**Minimum direct gaps across crystals of four elements**

This table covers 9 crystals of four elements. Its columns give the minimum direct gaps, computed with LDA using CP2K. The geometries were fixed in advance. They had been relaxed with PBE+D3(BJ). Keep in mind that the mean atomic mass is not computed. It is fixed by the formula.

```
crystal             minimum direct gap (eV)  mean atomic mass (u)
Ga2In4Se5S (Cm)                         0.2                 85.47
In6TeSe2S3 (Cm)                         0.2                 89.22
Zn2CdSn3O6 (P4mm)                       0.7                 57.94
MgZnSn2O4 (P4mm)                        1.4                 48.89
BiSb3Te3S3 (R3m)                        0.3                105.32
In6TeSe4S (Cm)                          0.2                 97.04
MgZnSn2O4 (P4/nmm)                      1.5                 48.89
Mo2TeSe2S (P3m1)                        0.8                 84.92
Mg2CdSn3O6 (P4mm)                       0.8                 51.10
```

Now compare the minimum direct gap with the mean atomic mass. Crystals whose minimum direct gap is larger mostly have a lower mean atomic mass. This is a tendency, not a strict rule. Compare BiSb3Te3S3 with Ga2In4Se5S. The minimum direct gap is 0.3 eV for BiSb3Te3S3 and 0.2 eV for Ga2In4Se5S. The mean atomic mass is 105.32 u for BiSb3Te3S3 and 85.47 u for Ga2In4Se5S. So here the trend breaks, since the mean atomic mass of BiSb3Te3S3 is higher.

A word of caution. Some of these crystals exist only on paper. Calculations of this kind cannot tell whether they can be made.